**Crystals of space group Pm-3m that contain boron: product of resistivity and mean free path and mean nearest-neighbour distance**

This table holds 7 crystals of space group Pm-3m that contain boron. Each row gives the product of resistivity and mean free path and mean nearest-neighbour distance, calculated with PBE in VASP.

| crystal | resistivity × mean free path (×10⁻¹⁶ Ω m²) | mean nearest-neighbour distance (Å) |
|---|---|---|
| Sc3InB | 17.720 | 2.5397 |
| YRh3B | 11.972 | 2.2740 |
| ScRh3B | 12.034 | 2.2302 |
| Sc3TlB | 17.864 | 2.5398 |
| LuRh3B | 12.247 | 2.2600 |
| LaRh3B | 11.976 | 2.3170 |
| MgNi3B | 9.463 | 2.0939 |

The table shows a trend. The mean nearest-neighbour distance is usually larger in crystals whose product of resistivity and mean free path is larger. An exception is ScRh3B against YRh3B. Its product of resistivity and mean free path is larger (12.034 ×10⁻¹⁶ Ω m² against 11.972 ×10⁻¹⁶ Ω m²), yet its mean nearest-neighbour distance is smaller (2.2302 Å against 2.2740 Å). LuRh3B and LaRh3B also break the trend. LuRh3B has the larger product of resistivity and mean free path, 12.247 ×10⁻¹⁶ Ω m² against 11.976 ×10⁻¹⁶ Ω m². Yet its mean nearest-neighbour distance is smaller than that of LaRh3B, 2.2600 Å against 2.3170 Å. The series ScRh3B 2.2302 Å, YRh3B 2.2740 Å, LaRh3B 2.3170 Å changes one element down a group. The mean nearest-neighbour distance grows at every step.